# Gap between filled and empty levels and maximum shift of a host atom of point defects in crystals that contain cadmium

Tabulated are calculated gap between filled and empty levels and maximum shift of a host atom (PBE, Quantum ESPRESSO) for 8 point defects in crystals that contain cadmium.

| crystal | crystal structure | defect | gap between filled and empty levels (eV) | max. shift of a host atom (Å) |
|---|---|---|---|---|
| Cd6Se5S | Cm | Se vacancy (site 2 of 5), cell of 23 atoms | 0.83 | 0.87 |
| CdS | wurtzite | S interstitial, −1.6% biaxial strain in the (0001) plane, cell of 37 atoms | 0.63 | 1.17 |
| Zn2Cd3SeS4 | R3m | Zn vacancy (next to 3 S and 1 Se), cell of 29 atoms | 0.00 | 0.33 |
| CdHgTeSe | Pmm2 | Cu interstitial, cell of 33 atoms | 0.00 | 0.23 |
| Cd3TeSeS | P3m1 | Cd vacancy (next to 1 S and 3 Te), cell of 23 atoms | 0.00 | 0.33 |
| Zn3Cd2SeS4 | R3m | Zn vacancy (site 3 of 3), cell of 29 atoms | 0.00 | 0.15 |
| CdO | zinc blende | H interstitial, cell of 33 atoms | 0.00 | 0.60 |
| Cd3SeS2 | P3m1 | Cd interstitial, cell of 25 atoms | 0.00 | 0.31 |

Extremes of maximum shift of a host atom: the S interstitial in CdS at 1.17 Å and the Zn vacancy in Zn3Cd2SeS4 at 0.15 Å. Maximum shift of a host atom and gap between filled and empty levels tend to increase together across the table. An exception is the S interstitial in CdS: its maximum shift of a host atom is larger than that of the Se vacancy in Cd6Se5S (1.17 Å against 0.87 Å), yet its gap between filled and empty levels is smaller (0.63 eV against 0.83 eV).